Calculated values of Debye temperature, minimum optical phonon frequency and shear modulus are given for 10 crystals that contain yttrium. All calculations were carried out in GPAW at the r2SCAN level.

| crystal | elastic Debye temperature (K) | min. optical phonon at Γ (cm⁻¹) | shear modulus (GPa) |
|---|---|---|---|
| YSn3 (Cu3Au type) | 187.4 | 62.31 | 20 |
| Y4As2Se3 (P-6m2) | 247.5 | 28.11 | 25 |
| YIn3 (Cu3Au type) | 227.4 | 92.46 | 29 |
| Y4As2S3 (P-6m2) | 310.9 | -74.81 | 33 |
| YPdBi (half-Heusler) | 246.3 | 128.43 | 42 |
| YGa3 (Cu3Au type) | 320.8 | 88.17 | 44 |
| YPtBi (half-Heusler) | 232.9 | 111.79 | 46 |
| YPd3 (Cu3Au type) | 313.9 | 120.44 | 58 |
| YAl2 (cubic Laves) | 497.1 | 165.13 | 67 |
| YB6 (Pm-3m) | 773.6 | 116.24 | 93 |

The highest Debye temperature in the table is found for YB6 (773.6 K), the lowest for YSn3 (187.4 K). The shear modulus and the Debye temperature largely increase together: the higher the Debye temperature, the higher the shear modulus in most cases. An exception to this tendency is Y4As2S3: its Debye temperature is higher than that of YPtBi (310.9 K against 232.9 K), yet its shear modulus is lower (33 GPa against 46 GPa). It should be understood that a negative frequency in the table represents an imaginary one. Such a mode shows that the structure, as given, is not stable.